With r2SCAN in VASP 6.6.1, the mean nearest-neighbour distance, formation energy, band gap and density were calculated for 9 crystals that contain magnesium. The table collects the results.

| crystal | mean nearest-neighbour distance (Å) | formation energy (eV/atom) | band gap (eV) | density (g/cm³) |
|---|---|---|---|---|
| CaMg2WO6 (P2_1/c) | 1.9715 | -2.8132 | 3.4 | 5.3 |
| CaMgGe4O10 (P1) | 1.8250 | -2.2222 | 3.3 | 4.9 |
| MgScGe (P6_3/mmc) | 2.7728 | -0.5200 | 0.0 | 4.1 |
| MgCdO2 (Pm) | 2.0196 | -1.9961 | 1.1 | 5.0 |
| MgZnC2N4 (I2_12_12_1) | 1.4212 | -0.4661 | 4.2 | 2.6 |
| Mg2SiPbP4 (I-4) | 2.3699 | -0.3676 | 1.1 | 3.6 |
| MgCN2 (I-42d) | 1.4279 | -0.7286 | 4.6 | 1.9 |
| La2MgInAg4 (P4/mmm) | 3.1162 | -0.3310 | 0.0 | 7.5 |
| MgZnO2 (Pna2_1) | 1.9641 | -2.2988 | 2.7 | 4.3 |

Of all entries, La2MgInAg4 has the largest mean nearest-neighbour distance (3.1162 Å) and MgZnC2N4 the smallest (1.4212 Å). Crystals with a larger mean nearest-neighbour distance mostly have a smaller band gap, though not every pair follows this. For CaMg2WO6 and CaMgGe4O10 the tendency is reversed: mean nearest-neighbour distance 1.9715 Å against 1.8250 Å, band gap 3.4 eV against 3.3 eV, so CaMg2WO6 has the larger mean nearest-neighbour distance but the larger band gap.